Calculated lattice parameter a, density and formation energy of crystals of space group F-43m that contain tellurium

The table below gives the lattice parameter a, density and formation energy of 11 crystals of space group F-43m that contain tellurium, all calculated with SevenNet-l3i5 in SevenNet.

| crystal | a (Å) | density (g/cm³) | formation energy (eV/atom) |
|---|---|---|---|
| BaLiLaTeO6 | 8.091 | 6.36 | -2.258 |
| BaLiPrTeO6 | 8.067 | 6.44 | -2.202 |
| BaNaLaTeO6 | 8.274 | 6.13 | -2.168 |
| BaLiLuTeO6 | 7.967 | 7.13 | -2.043 |
| BaLiScTeO6 | 7.958 | 5.44 | -1.880 |
| BaLaAgTeO6 | 8.432 | 6.73 | -1.797 |
| BaLiBiTeO6 | 8.068 | 7.30 | -1.589 |
| Nb4AlTe8 | 11.277 | 6.57 | -0.469 |
| MoTeBr | 10.777 | 6.44 | -0.406 |
| V4AlTe8 | 11.149 | 6.00 | -0.401 |
| Ta4AlTe8 | 11.265 | 8.23 | -0.370 |

- In most cases a higher formation energy goes with a larger lattice parameter a, although there are exceptions.
- Take BaLiScTeO6 and BaLiLaTeO6, which do not fit: the formation energy of BaLiScTeO6 is higher (-1.880 eV/atom, against -2.258 eV/atom for BaLiLaTeO6), whilst its lattice parameter a is smaller (7.958 Å, against 8.091 Å).
- BaLiBiTeO6 is another exception: its formation energy is higher than that of BaNaLaTeO6 (-1.589 eV/atom against -2.168 eV/atom), yet its lattice parameter a is smaller (8.068 Å against 8.274 Å).
- If you take the 7 crystals that contain oxygen, their mean lattice parameter a comes to 8.122 Å, against 11.117 Å for the remainder.